Gathered in the table are 12 crystals of space group P3m1, together with their lattice parameter a and formation energy as calculated with GPAW using PBE+D3(BJ). Only the mean atomic mass is independent of the calculations, being determined by the formula alone.

```
crystal	mean atomic mass (u)	a (Å)	formation energy (eV/atom)
PtReMo2S8	69	3.1891	-0.55
Al2Ga5InSe8	72	3.7950	-0.57
Mo4TeSeS6	65	3.2040	-0.86
Ta2Se3S	105	3.4075	-0.89
Ti2TeSe3	77	3.4907	-0.89
Hf3Nb2Te2Se8	107	3.6255	-0.99
TaNbSe2S2	83	3.3604	-1.01
Nb2W2SeS7	71	3.2353	-1.01
ZrHfSnSe6	96	3.7619	-1.02
Y5AsTe3Se3	95	4.1441	-1.07
TiNbW2S8	64	3.2212	-1.08
Nb2SeS3	60	3.3305	-1.11
```

PtReMo2S8 has the smallest lattice parameter a in the table, 3.1891 Å, whereas that of Y5AsTe3Se3, 4.1441 Å, is the largest. On the whole, the lattice parameter a and the mean atomic mass rise together: where the lattice parameter a is larger, the mean atomic mass is usually higher too. One pair that goes against it is Al2Ga5InSe8 and Ta2Se3S. Although Al2Ga5InSe8 has the larger lattice parameter a, 3.7950 Å compared with 3.4075 Å, its mean atomic mass of 72 u is lower than the 105 u of Ta2Se3S. The 7 crystals that contain sulfur have a mean lattice parameter a of 3.2783 Å, compared with 3.7634 Å for the remainder.